Below are PBEsol results for 11 crystals of space group P-6m2. The calculations were run in the unnamed code and give the c-axis phonon-limited resistivity at 300 K and transverse speed of sound of each crystal.

```
crystal   c-axis phonon-limited resistivity at 300 K (μΩ cm)  transverse speed of sound (km/s)
Ta3MoN4                                                   28                              4.03
TiAl2Cu                                                   95                              3.97
AlWC2                                                      8                              3.44
Nb2WCN2                                                  174                              4.40
TiNi6Si4                                                  36                              3.48
Zr2W3N5                                                  124                              3.86
TiNb2CN2                                                  43                              4.83
Pt3Ru3W2                                                  20                              2.96
TiAl2Ag                                                   67                              3.45
HfNb2VN4                                                 183                              4.39
TaCo6W                                                    11                              3.36
```

In this table, transverse speed of sound and c-axis phonon-limited resistivity at 300 K mostly rise together. A few crystals may depart from this. Ta3MoN4 and TiAl2Ag run against this trend. Ta3MoN4 has the higher transverse speed of sound (4.03 km/s against 3.45 km/s). Yet its c-axis phonon-limited resistivity at 300 K is lower, at 28 μΩ cm against 67 μΩ cm. The c-axis phonon-limited resistivity at 300 K of HfNb2VN4 is the highest in this set, at 183 μΩ cm. At the other end, AlWC2 has a c-axis phonon-limited resistivity at 300 K of 8 μΩ cm.